This table contains calculated volume per atom and band gap for 9 crystals that contain calcium. Method: r2SCAN+rVV10. Code: the unnamed code. The column of mean atomic mass is obtained directly from the composition.

```
crystal             structure  mean atomic mass (u)  volume per atom (Å³)  band gap (eV)
CaBe3O4                 I-42m                  16.4                   8.6            5.7
Ca3MgO4                P4/mmm                  26.1                  12.7            4.4
CaTiO3                    R-3                  27.2                  12.0            4.2
SrCaNCl                   R3m                  44.3                  20.6            2.4
CaTiO3       cubic perovskite                  27.2                  11.4            2.3
CaTi2SnO6                P4mm                  35.1                  12.3            1.3
CaMgCo4O8                Amm2                  30.6                   8.9            1.0
BaSrCa2Sb2O              I4mm                  80.7                  28.8            0.9
CaNiO2                   Cmcm                  32.7                  12.2            0.7
```

Crystals with a higher mean atomic mass tend to have a smaller band gap. An exception is SrCaNCl: its mean atomic mass is higher than that of CaMgCo4O8 (44.3 u against 30.6 u), yet its band gap is larger (2.4 eV against 1.0 eV). No crystal in the table exceeds CaBe3O4 in band gap (5.7 eV), and none falls below CaNiO2 (0.7 eV).